Calculated mean nearest-neighbour distances of crystals that contain rhenium

Listed below are the mean nearest-neighbour distances of 12 crystals that contain rhenium, as obtained from calculations at the rev-vdW-DF2 level with VASP. The mean atomic mass requires no calculation of the kind reported here, since it is fixed by the chemical formula.

```
crystal             mean nearest-neighbour distance (Å)  mean atomic mass (u)
ReMoS4 (C2/m)                                      2.40                 68.40
CuAuReCl6 (R3)                                     2.33                 73.27
TaReW2S8 (P2/m)                                    2.43                 82.61
ReMoSe2S2 (P-6m2)                                  2.48                 84.04
NbRe3Se3S5 (P3m1)                                  2.46                 87.40
TaReSe2S2 (P-6m2)                                  2.50                 98.20
ReWSe2S2 (P-6m2)                                   2.48                 98.69
ReWTeS3 (P3m1)                                     2.47                 98.97
Re2TeS3 (Pmn2_1)                                   2.44                 99.37
ReMoTe2S2 (Pmn2_1)                                 2.51                100.25
ReTeS (Pm)                                         2.50                115.29
ReTe2 (CdI2 type)                                  2.71                147.14
```

In the majority of cases, the crystals of larger mean nearest-neighbour distance are also those of higher mean atomic mass. An exception is ReMoSe2S2. Its mean nearest-neighbour distance (2.48 Å) is larger than that of Re2TeS3 (2.44 Å), yet its mean atomic mass, 84.04 u, is lower than the 99.37 u of Re2TeS3. TaReSe2S2 and ReWTeS3 likewise do not follow the tendency. TaReSe2S2 shows the larger mean nearest-neighbour distance, 2.50 Å compared with 2.47 Å for ReWTeS3, but its mean atomic mass, 98.20 u, is lower than the 98.97 u of ReWTeS3. The mean nearest-neighbour distance ranges from 2.33 Å for CuAuReCl6 to 2.71 Å for ReTe2. It should be kept in mind that such calculations do not show whether every one of these crystals can be synthesised. Some are known only on paper.